### Crystals of space group P-3m1: computed transverse speed of sound, longitudinal speed of sound and minimum optical phonon frequency

We calculate the transverse speed of sound, longitudinal speed of sound and minimum optical phonon frequency of 10 crystals of space group P-3m1 with SevenNet-0, using SevenNet, and collect the results in the table below.

```json
[
  {"crystal": "Sn3TeSe2", "transverse speed of sound (km/s)": 1.77, "longitudinal speed of sound (km/s)": 3.3, "min. optical phonon at Γ (cm⁻¹)": -43.8},
  {"crystal": "ScGaAu2S4", "transverse speed of sound (km/s)": 1.78, "longitudinal speed of sound (km/s)": 3.7, "min. optical phonon at Γ (cm⁻¹)": 27.0},
  {"crystal": "CaCu2Se2", "transverse speed of sound (km/s)": 1.55, "longitudinal speed of sound (km/s)": 3.8, "min. optical phonon at Γ (cm⁻¹)": 44.1},
  {"crystal": "VMnAs2", "transverse speed of sound (km/s)": 2.03, "longitudinal speed of sound (km/s)": 4.3, "min. optical phonon at Γ (cm⁻¹)": 108.9},
  {"crystal": "K2Si2Sn2O7", "transverse speed of sound (km/s)": 2.56, "longitudinal speed of sound (km/s)": 4.5, "min. optical phonon at Γ (cm⁻¹)": 59.4},
  {"crystal": "Ca3SeO2", "transverse speed of sound (km/s)": 3.25, "longitudinal speed of sound (km/s)": 5.7, "min. optical phonon at Γ (cm⁻¹)": 103.5},
  {"crystal": "Hf6C5N", "transverse speed of sound (km/s)": 3.32, "longitudinal speed of sound (km/s)": 5.9, "min. optical phonon at Γ (cm⁻¹)": 59.9},
  {"crystal": "BaSr2Hf3O9", "transverse speed of sound (km/s)": 3.52, "longitudinal speed of sound (km/s)": 6.2, "min. optical phonon at Γ (cm⁻¹)": -101.3},
  {"crystal": "Mo4BP2C", "transverse speed of sound (km/s)": 2.83, "longitudinal speed of sound (km/s)": 6.9, "min. optical phonon at Γ (cm⁻¹)": 74.7},
  {"crystal": "HfTi2N3", "transverse speed of sound (km/s)": 3.71, "longitudinal speed of sound (km/s)": 7.1, "min. optical phonon at Γ (cm⁻¹)": 119.4}
]
```

HfTi2N3 gives the highest transverse speed of sound, 3.71 km/s. At the other end, CaCu2Se2 gives 1.55 km/s. The table shows a tendency for the longitudinal speed of sound to increase with the transverse speed of sound. Hf6C5N departs from this tendency. Its transverse speed of sound is higher than that of Mo4BP2C (3.32 km/s against 2.83 km/s), but its longitudinal speed of sound is lower (5.9 km/s against 6.9 km/s). Grouping the 3 crystals that contain hafnium gives a mean transverse speed of sound of 3.52 km/s. Outside this group the mean is 2.25 km/s. In this table, a negative frequency stands for an imaginary one. An imaginary frequency shows that the structure is not stable in this form.